# Crystals of space group P-43m and their Young's modulus, transverse speed of sound and volume per atom

Listed here are 6 crystals of space group P-43m together with their Young's modulus, transverse speed of sound and volume per atom, each value having been calculated at the PET-MAD-S 1.6 level in UPET 0.3.1.

| crystal | Young's modulus (GPa) | transverse speed of sound (km/s) | volume per atom (Å³) |
|---|---|---|---|
| Mg3CdTe4 | 31 | 1.647 | 34.06 |
| SiSn7 | 52 | 1.938 | 33.33 |
| Cd4SeS3 | 40 | 1.711 | 26.20 |
| GeSn4C3 | 133 | 2.836 | 18.83 |
| Sr4H3F5 | 85 | 2.958 | 16.17 |
| Mg4SnN4 | 214 | 4.821 | 12.99 |

As a rule, those crystals whose transverse speed of sound is higher have a volume per atom that is smaller. Not every pair follows the trend. SiSn7, whose transverse speed of sound is higher than that of Cd4SeS3 (1.938 km/s versus 1.711 km/s), has a volume per atom of 33.33 Å³, which is larger than the 26.20 Å³ found for Cd4SeS3.